**Net spin moment per atom, density of states near the Fermi level and degree of spin polarisation near the Fermi level of crystals of three elements**

The table below lists net spin moment per atom, density of states near the Fermi level and degree of spin polarisation near the Fermi level for 6 crystals of three elements, calculated with LDA in Quantum ESPRESSO. Before these calculations, all structures were relaxed with PBEsol. The mean atomic masses were worked out from the formulas alone.

| crystal | structure | mean atomic mass (u) | net moment per atom (μB) | DOS within 0.2 eV of the Fermi level (states/eV per atom) | degree of spin polarisation (%) |
|---|---|---|---|---|---|
| Sr2VO4 | I4/mmm | 41.45 | 0.112 | 0.337 | 75.3 |
| CoRhRu2 | Pmm2 | 91.00 | 0.243 | 1.180 | 5.4 |
| VFeAs2 | P-3m1 | 64.16 | 0.293 | 0.995 | 33.0 |
| CoNi6Pt | Pmm2 | 75.77 | 0.748 | 1.482 | 74.7 |
| KFeF3 | cubic perovskite | 30.39 | 0.800 | 0.741 | 100.0 |
| MnFePd6 | P4/mmm | 93.66 | 1.080 | 0.765 | 5.1 |

In most pairs of crystals, the one with the higher mean atomic mass has the lower degree of spin polarisation near the Fermi level. Compare CoNi6Pt and VFeAs2: mean atomic mass 75.77 u and 64.16 u, degree of spin polarisation near the Fermi level 74.7 % and 33.0 %. Here the crystal with the higher mean atomic mass has the higher degree of spin polarisation near the Fermi level, against the trend. The highest degree of spin polarisation near the Fermi level in the table belongs to KFeF3 (100.0 %), the lowest to MnFePd6 (5.1 %).